### Calculated minimum direct gap, density and volume per atom of crystals that contain indium

Calculations with r2SCAN+D3(BJ) in GPAW provided the minimum direct gap, density and volume per atom of 17 crystals that contain indium, which are summarized in the table below. Unlike the other columns, the mean atomic mass is taken from the formula and not from the calculations.

| crystal | mean atomic mass (u) | minimum direct gap (eV) | density (g/cm³) | volume per atom (Å³) |
|---|---|---|---|---|
| InAs (zinc blende) | 94.87 | 0.2 | 5.63 | 27.995 |
| GaInAs2 (R3m) | 83.60 | 0.2 | 5.50 | 25.262 |
| InBN2 (Pmm2) | 38.41 | 0.2 | 4.78 | 13.354 |
| In2TlP3 (I-4m2) | 87.82 | 0.4 | 5.63 | 25.914 |
| In3As2P (Imm2) | 87.55 | 0.5 | 5.38 | 27.034 |
| ZnIn2S4 (P6_3mc) | 60.47 | 0.6 | 4.44 | 22.591 |
| In4TeSe2S (P3m1) | 97.11 | 0.6 | 5.39 | 29.942 |
| AlIn2Sb3 (P3m1) | 103.65 | 0.7 | 5.30 | 32.450 |
| InSe (P-6m2) | 96.90 | 0.8 | 5.49 | 29.311 |
| GaInSe2 (R3m) | 85.62 | 0.9 | 5.31 | 26.766 |
| InAlSb2 (P-4m2) | 96.33 | 1.1 | 5.08 | 31.488 |
| Ga2In2Se3S (Cm) | 79.76 | 1.1 | 5.08 | 26.070 |
| GaIn3S4 (Cm) | 67.80 | 1.3 | 4.49 | 25.048 |
| GaIn3S4 (Pm) | 67.80 | 1.3 | 4.52 | 24.928 |
| GaInSeS (P6_3mc) | 73.89 | 1.3 | 4.83 | 25.386 |
| Al2InAs2P (I-4m2) | 58.27 | 1.7 | 4.13 | 23.419 |
| AlInP2 (P3m1) | 50.94 | 2.1 | 3.72 | 22.728 |

- The minimum direct gap and the density tend to move in opposite directions: a larger minimum direct gap usually comes with a lower density.
- Not every pair follows the rule. For InSe the minimum direct gap is 0.8 eV and for InBN2 it is 0.2 eV, yet the density of InSe (5.49 g/cm³) is higher than that of InBN2 (4.78 g/cm³).
- Averaged over the 4 crystals that contain aluminium, the minimum direct gap is 1.4 eV. For the remaining crystals the average is 0.7 eV.